Calculations with r2SCAN in VASP 6.6.1 were carried out for 14 point defects in crystals that contain zinc, and the resulting defect formation energy and gap between filled and empty levels are collected in the table.

```
crystal	crystal structure	defect	defect formation energy (eV)	gap between filled and empty levels (eV)
Na2Zn2O3	P2_1/c	O vacancy (6-fold site), cell of 27 atoms	4.343	2.066
Mg2ZnCd2Te5	Cm	Zn-on-Cd antisite (site 1 of 2), cell of 30 atoms	0.066	1.871
Zn4SeS3	P3m1	S vacancy (site 2 of 3), cell of 31 atoms	4.155	1.624
Zn4Cd2Te3S3	Cm	Te vacancy (site 1 of 3), cell of 35 atoms	2.756	1.502
MgZnCd2TeS3	Pm	S interstitial, cell of 33 atoms	1.353	1.346
MgZn5O6	P3m1	O interstitial, cell of 37 atoms	1.670	1.315
Zn5TeSe3S	Imm2	Zn vacancy (site 2 of 5), cell of 29 atoms	2.500	0.909
MgZn6Te7	R3m	Zn vacancy (site 5 of 6), cell of 41 atoms	2.696	0.000
ZnCu2GeS4	I-42m	Cu vacancy, cell of 31 atoms	0.760	0.000
RbZn4As3	P4/mmm	As vacancy (8-fold site), cell of 31 atoms	1.966	0.000
Sc6ZnGeN8	P-42m	Zn-on-Sc antisite (site 3 of 3), cell of 32 atoms	5.172	0.000
Mg3ZnS3O	Amm2	Zn vacancy, cell of 31 atoms	3.803	0.000
Zn3SiGe2N6	C2/m	Zn vacancy (site 1 of 2), cell of 35 atoms	2.403	0.000
Mg5ZnCdSe7	Imm2	Mg vacancy (site 3 of 5), cell of 27 atoms	4.665	0.000
```

No clear relation between gap between filled and empty levels and defect formation energy is seen in this table. In terms of defect formation energy, the Zn-on-Sc antisite in Sc6ZnGeN8 comes out on top with 5.172 eV, and the Zn-on-Cd antisite in Mg2ZnCd2Te5 at the bottom with 0.066 eV.